Mean nearest-neighbour distance and density of states near the Fermi level of films that contain bismuth

Values: mean nearest-neighbour distance and density of states near the Fermi level of 6 films that contain bismuth, obtained from vdW-DF-cx calculations run in SIESTA 5.4.2.

| crystal | crystal structure | film | mean nearest-neighbour distance (Å) | DOS within 0.2 eV of the Fermi level (states/eV per atom) |
|---|---|---|---|---|
| GaBi(110) | zinc blende | 6.7 Å | 2.779 | 0.1 |
| LuBi(001) | rock salt | 9.2 Å | 3.021 | 0.2 |
| YBi(110) | rock salt | 11.0 Å | 3.084 | 0.3 |
| Ga2BiSb(100) | – | 11 Å, Bi at the surface | 2.894 | 0.3 |
| SrBi3(111) | Cu3Au type | 8.6 Å | 3.478 | 0.6 |
| VAlBi(0001) | P3_112 | 4.8 Å | 2.563 | 0.7 |

VAlBi(0001) has the highest density of states near the Fermi level in the table, 0.7 states/eV per atom, and GaBi(110) the lowest, 0.1 states/eV per atom. Sorting by mean nearest-neighbour distance gives no clear order in density of states near the Fermi level.